## Table of point defects in crystals that contain phosphorus with their computed substitution energy and density of states near the Fermi level

Each row is one of 16 point defects in crystals that contain phosphorus, and the columns give the substitution energy and density of states near the Fermi level. The numbers are calculated, using PBEsol as implemented in GPAW.

```
crystal     crystal structure                      defect  substitution energy (eV)  DOS within 0.4 eV of the Fermi level (states/eV per atom)
SnPbPCl                   R3m   S-doped, cell of 28 atoms                    -0.511                                                       0.15
Mg4PbAs2P2             P4/mmm  Ge-doped, cell of 36 atoms                    -0.031                                                       0.45
Au2PbP2                  Cmcm  Bi-doped, cell of 30 atoms                    -0.014                                                       0.31
WP2                    Cmc2_1   S-doped, cell of 36 atoms                     0.280                                                       0.18
AlInSbP                   R3m  Sn-doped, cell of 28 atoms                     0.548                                                       0.13
ZrRuP                    Pnma   S-doped, cell of 24 atoms                     0.578                                                       0.53
In2SbP                    R3m  Sn-doped, cell of 28 atoms                     0.659                                                       0.14
WP                     I4_1md   S-doped, cell of 36 atoms                     0.812                                                       0.51
Ru4AsP                   P4mm  Sn-doped, cell of 24 atoms                     0.937                                                       1.00
InB2AsP2                I-4m2   C-doped, cell of 30 atoms                     1.389                                                       0.13
ZnSiP2                    R3m  Ge-doped, cell of 28 atoms                     1.754                                                       0.26
InBP2                     R3m  Te-doped, cell of 28 atoms                     1.756                                                       0.22
B4PN3                    Pmm2  Si-doped, cell of 32 atoms                     1.845                                                       0.04
SiP2                     Pa-3   C-doped, cell of 24 atoms                     2.002                                                       0.18
In3AsP2                 P-3m1   C-doped, cell of 24 atoms                     3.451                                                       0.45
MoP                   WC type   K-doped, cell of 36 atoms                     5.358                                                       0.41
```

- If you look for a relation between the density of states near the Fermi level and the substitution energy here, you won't find a clear one.
- The substitution energy spans from -0.511 eV for S-doped SnPbPCl up to 5.358 eV for K-doped MoP.
- For the 3 crystals that contain lead, the substitution energy averages -0.185 eV, compared with 1.644 eV for the remaining ones.

The defects are neutral, and their energies are for atoms exchanged with the pure elements.